## Calculated defect formation energy, maximum gap near the Fermi level and maximum shift of a host atom of selenium interstitials in crystals that contain selenium

The table below lists the defect formation energy, maximum gap near the Fermi level and maximum shift of a host atom of 11 selenium interstitials in crystals that contain selenium, all calculated with PBE in VASP 6.6.1.

| crystal | crystal structure | defect | defect formation energy (eV) | max. gap near the Fermi level (eV) | max. shift of a host atom (Å) |
|---|---|---|---|---|---|
| Sb2Te2Se | Pm | Se interstitial, cell of 31 atoms | 0.8 | 0.218 | 1.043 |
| Mg2Cd3Hg3Se8 | P222 | Se interstitial, cell of 33 atoms | 1.2 | 0.288 | 1.044 |
| Zn6SeS5 | P3m1 | Se interstitial, cell of 37 atoms | 2.7 | 0.925 | 1.087 |
| ZnSe | zinc blende | Se interstitial, cell of 33 atoms | 2.3 | 0.860 | 1.212 |
| Cd3TeSeS | P3m1 | Se interstitial, cell of 25 atoms | 1.3 | 0.237 | 1.279 |
| Zn3Te2Se | P3m1 | Se interstitial, cell of 25 atoms | 1.6 | 0.802 | 1.392 |
| Zn5Se2S3 | R3m | Se interstitial, cell of 31 atoms | 2.4 | 1.352 | 1.212 |
| MgZn3Se2S2 | P3m1 | Se interstitial, cell of 33 atoms | 2.0 | 1.475 | 0.990 |
| Zn4TeSe2S | P3m1 | Se interstitial, cell of 33 atoms | 1.9 | 0.538 | 1.045 |
| TeSe5 | P1 | Se interstitial, cell of 31 atoms | 0.8 | 0.787 | 2.029 |
| Zn2Cd4Se3S3 | P3m1 | Se interstitial, cell of 37 atoms | 1.5 | 0.325 | 1.263 |

Although the maximum gap near the Fermi level is almost equal for the Se interstitial in Zn3Te2Se (0.802 eV) and the Se interstitial in TeSe5 (0.787 eV), their defect formation energy differs clearly, 1.6 eV against 0.8 eV. As a rule, though not without exceptions, the crystals whose maximum gap near the Fermi level is larger also have a higher defect formation energy. One exception is worth pointing out: the Se interstitial in TeSe5 has a larger maximum gap near the Fermi level than the Se interstitial in Cd3TeSeS (0.787 eV against 0.237 eV), but its defect formation energy is lower, 0.8 eV compared with 1.3 eV. The defect energies in this report are for neutral defects, with atoms exchanged with the pure elements.